Using SIESTA 5.4.2, vdW-DF-cx calculations were carried out for 6 films that contain zinc. The table holds their calculated minimum direct gap, electron affinity, ionisation energy and mean nearest-neighbour distance.

```
crystal,crystal structure,film,minimum direct gap (eV),electron affinity (eV),ionisation energy (eV),mean nearest-neighbour distance (Å)
CaZnF4(010),Cmmm,7.1 Å,5.247,2.99,8.20,2.075
ZnWO4(010),P2/c,11.6 Å,3.044,4.23,7.24,1.873
InGaZnO4(11-20),R3m,4.9 Å,1.091,4.72,5.74,1.963
ZnSnP2(110),I-42d,6.0 Å,0.590,4.89,5.07,2.422
ZnO(001),rock salt,14.9 Å,2.332,3.90,4.89,2.130
Sr2ZnCu2S2O2(100),I4/mmm,7.9 Å,1.050,2.91,3.96,2.250
```

The minimum direct gap mostly fell as the mean nearest-neighbour distance rose across the table. An exception appeared between CaZnF4(010) and ZnWO4(010). The mean nearest-neighbour distance was 2.075 Å for CaZnF4(010) and 1.873 Å for ZnWO4(010), but the minimum direct gap was 5.247 eV and 3.044 eV, so the minimum direct gap of CaZnF4(010) was larger. The largest minimum direct gap in the table belonged to CaZnF4(010) (5.247 eV), the smallest to ZnSnP2(110) (0.590 eV).